**The basal-plane lattice thermal conductivity at 300 K, volume per atom and maximum zone-centre phonon frequency without LO shift of crystals that contain cadmium**

This table contains the basal-plane lattice thermal conductivity at 300 K, volume per atom and maximum zone-centre phonon frequency without LO shift of 10 crystals that contain cadmium. All values were obtained from calculations with r2SCAN in the unnamed code.

```
crystal      structure  basal-plane lattice thermal conductivity at 300 K (W/(m K))  volume per atom (Å³)  max. phonon at Γ, no LO shift (cm⁻¹)
Mg2ZnCdS4         P3m1                                                           12                 22.57                                399.44
Zn5Cd2S7           R3m                                                           10                 21.13                                345.79
Zn3CdSe4         P-4m2                                                            9                 24.15                                230.64
ZnCd2S3           P3m1                                                            8                 23.37                                327.36
Zn2CdSe3          P3m1                                                            6                 24.69                                238.84
Cd3TeS2           P3m1                                                            5                 28.43                                287.98
ZnCd5Se6          P3m1                                                            5                 27.80                                223.86
Cd4Te3Se         P-4m2                                                            5                 33.56                                169.71
BeCd5Te4Se2       P3m1                                                            3                 30.96                                451.38
Cd3HgTe2Se2       P3m1                                                            2                 32.05                                186.04
```

On the whole, the basal-plane lattice thermal conductivity at 300 K is lower where the volume per atom is larger. Cd4Te3Se departs from this tendency: its volume per atom is larger than that of BeCd5Te4Se2 (33.56 Å³ against 30.96 Å³), yet its basal-plane lattice thermal conductivity at 300 K is higher (5 W/(m K) against 3 W/(m K)). The 4 crystals that contain tellurium have a mean volume per atom of 31.25 Å³, against 23.95 Å³ for the remaining crystals. Among these crystals, the volume per atom is largest for Cd4Te3Se (33.56 Å³) and smallest for Zn5Cd2S7 (21.13 Å³).